The following table summarizes the formation energy and minimum direct gap of 12 crystals that contain sulfur, as calculated with GPAW at the r2SCAN level. Unlike the other columns, the mean atomic mass is determined by the composition alone and was not calculated.

| crystal | structure | formation energy (eV/atom) | mean atomic mass (u) | minimum direct gap (eV) |
|---|---|---|---|---|
| Mg3Se2S | P3m1 | −1.53 | 43.82 | 3.393 |
| Cs3AgS | P6_3/mmc | −0.59 | 107.73 | 1.956 |
| Zn3HgSe2S2 | Pmm2 | −0.74 | 77.35 | 1.168 |
| SrSO3 | P2_1/m | −2.34 | 33.54 | 4.958 |
| Mg3ZnS4 | P3m1 | −1.49 | 33.32 | 3.312 |
| CdPb3S4 | Pmmm | −0.67 | 107.78 | 0.451 |
| Zr3HfS8 | P-43m | −1.61 | 59.05 | 1.281 |
| ReTeS | F-43m | −0.48 | 115.29 | 0.760 |
| Cd3SeS2 | Imm2 | −0.80 | 80.05 | 1.271 |
| Mg2ZnCdS4 | Cm | −1.28 | 44.33 | 2.642 |
| TaCu3Se2S2 | Cmm2 | −0.68 | 74.21 | 2.331 |
| Mg8TeSe3S4 | P3m1 | −1.49 | 42.95 | 1.946 |

Of all entries, ReTeS shows the highest formation energy (−0.48 eV/atom) and SrSO3 the lowest (−2.34 eV/atom). In most cases, the formation energy is higher where the mean atomic mass is higher. A deviation is observed for Zr3HfS8 compared with Mg3ZnS4. Its mean atomic mass is higher (59.05 u against 33.32 u), but its formation energy (−1.61 eV/atom) is lower than that of Mg3ZnS4 (−1.49 eV/atom). A further exception is found for Cd3SeS2 and TaCu3Se2S2. Although the mean atomic mass of Cd3SeS2 is higher (80.05 u against 74.21 u), its formation energy is lower (−0.80 eV/atom against −0.68 eV/atom). The mean atomic mass of SrSO3 and Mg3ZnS4 is almost the same (33.54 u and 33.32 u), but their formation energy differs clearly (−2.34 eV/atom and −1.49 eV/atom).